## The surface energy, density of states near the Fermi level and mean nearest-neighbour distance of films that contain silicon

Calculated values of the surface energy, density of states near the Fermi level and mean nearest-neighbour distance are given below for 9 films that contain silicon. They were obtained with r2SCAN, using VASP 6.6.1.

```
crystal          crystal structure    film  surface energy (J/m²)  DOS within 0.2 eV of the Fermi level (states/eV per atom)  mean nearest-neighbour distance (Å)
TiSiGe(010)                   Fdd2  10.8 Å                    1.8                                                       0.63                                2.575
CaSi2(11-20)                  R-3m   7.7 Å                    1.0                                                       0.27                                2.521
ZrTiSi4(001)                  C2/m  14.4 Å                    1.5                                                       0.24                                2.498
TiPtSi2(100)                Pmn2_1   8.0 Å                    1.1                                                       0.43                                2.496
NbIrSi(001)                   Pnma  14.5 Å                    3.0                                                       0.57                                2.484
ZrIr2MoSi2(100)             Pmn2_1   7.6 Å                    2.7                                                       0.68                                2.436
Mo2SiC(100)                 Pmn2_1   8.9 Å                    2.7                                                       0.69                                2.118
Si3GeC2(100)                 I-4m2   4.9 Å                    1.6                                                       0.28                                1.948
Si3C(110)                     Imm2   6.5 Å                    1.6                                                       0.24                                1.858
```

A tendency is seen for the density of states near the Fermi level to increase with the surface energy: crystals with a higher surface energy mostly show a higher density of states near the Fermi level. The tendency does not hold for Si3C(110) and TiPtSi2(100). Here Si3C(110) has the higher surface energy (1.6 J/m², against 1.1 J/m² for TiPtSi2(100)), but its density of states near the Fermi level, 0.24 states/eV per atom, is lower than the 0.43 states/eV per atom found for TiPtSi2(100).